## The volume per atom, density and formation energy of crystals that contain thallium

The table below lists the volume per atom, density and formation energy of 15 crystals that contain thallium, as calculated with PBEsol in VASP. The mean atomic mass needs no calculation of this kind, since it follows from the formula alone.

| crystal | structure | mean atomic mass (u) | volume per atom (Å³) | density (g/cm³) | formation energy (eV/atom) |
|---|---|---|---|---|---|
| KTlPb2I6 | C2/m | 142 | 40.266 | 5.853 | -0.968 |
| LaTlAsCl | R3m | 113 | 31.972 | 5.891 | -1.255 |
| Tl2BrCl | Amm2 | 131 | 30.632 | 7.103 | -0.921 |
| Tl2CdGeTe4 | I-42m | 138 | 30.258 | 7.575 | -0.224 |
| Tl2GeSnCl6 | P4/mmm | 81 | 29.857 | 4.521 | -0.904 |
| Ga2Tl2Te3Se | Pma2 | 126 | 28.506 | 7.354 | -0.371 |
| GaTlTe2 | R-3m | 132 | 28.027 | 7.840 | -0.203 |
| TlCl | CsCl type | 120 | 26.731 | 7.449 | -0.958 |
| CaLiTl2 | F-43m | 114 | 24.824 | 7.622 | -0.253 |
| TlAuP2 | R3m | 116 | 23.599 | 8.150 | 0.284 |
| La3Sc3Tl2C2 | P-4m2 | 98 | 22.647 | 7.218 | -0.387 |
| ScTlS2 | R-3m | 78 | 22.276 | 5.841 | -1.398 |
| TiTlSeO | Pmm2 | 87 | 22.175 | 6.500 | -1.318 |
| TlCuS2 | I-42d | 83 | 21.773 | 6.331 | -0.253 |
| LiTaTlP3 | Ama2 | 81 | 18.989 | 7.072 | -0.136 |

As a rule, though not always, the crystals whose mean atomic mass is higher are also those whose volume per atom is larger. Compare GaTlTe2 with LaTlAsCl. The mean atomic mass of GaTlTe2 is 132 u, that of LaTlAsCl 113 u, and yet the volume per atom of GaTlTe2 (28.027 Å³) is smaller than that of LaTlAsCl (31.972 Å³). Of all the crystals listed, KTlPb2I6 has the largest volume per atom (40.266 Å³) and LiTaTlP3 the smallest (18.989 Å³).